The table holds calculated lattice parameter c, density of states near the Fermi level and density. It covers 6 crystals of space group R-3m that contain rhodium. The method is r2SCAN, and the program is GPAW. Mean atomic masses were not calculated by the method. They are taken from the formula.

```
crystal      c (Å)  DOS within 0.2 eV of the Fermi level (states/eV per atom)  mean atomic mass (u)  density (g/cm³)
Rh3Si2Se2  12.9026                                                       0.42                    75             7.60
Rh3Ge2Se2  13.3163                                                       0.37                    87             8.46
PtRh       13.4134                                                       1.65                   149            16.84
Rh3Pb2S2   13.9259                                                       0.53                   112             9.76
Rh3Pb2Se2  14.5830                                                       0.45                   126            10.36
Rh3Pb2Te2  15.6316                                                       0.42                   140            10.51
```

The lattice parameters c mostly follow the densities. A crystal with a higher density usually has a larger lattice parameter c. PtRh and Rh3Pb2Se2 run against this tendency. The density of PtRh is higher, at 16.84 g/cm³ against 10.36 g/cm³. Yet its lattice parameter c is smaller, at 13.4134 Å against 14.5830 Å. The series Rh3Pb2S2 13.9259 Å, Rh3Pb2Se2 14.5830 Å, Rh3Pb2Te2 15.6316 Å replaces one element by the next one down its group. Each step raises the lattice parameter c. The lattice parameter c ranges from 12.9026 Å for Rh3Si2Se2 to 15.6316 Å for Rh3Pb2Te2. The 3 crystals that contain lead have a mean lattice parameter c of 14.7135 Å. The others have a mean of 13.2108 Å.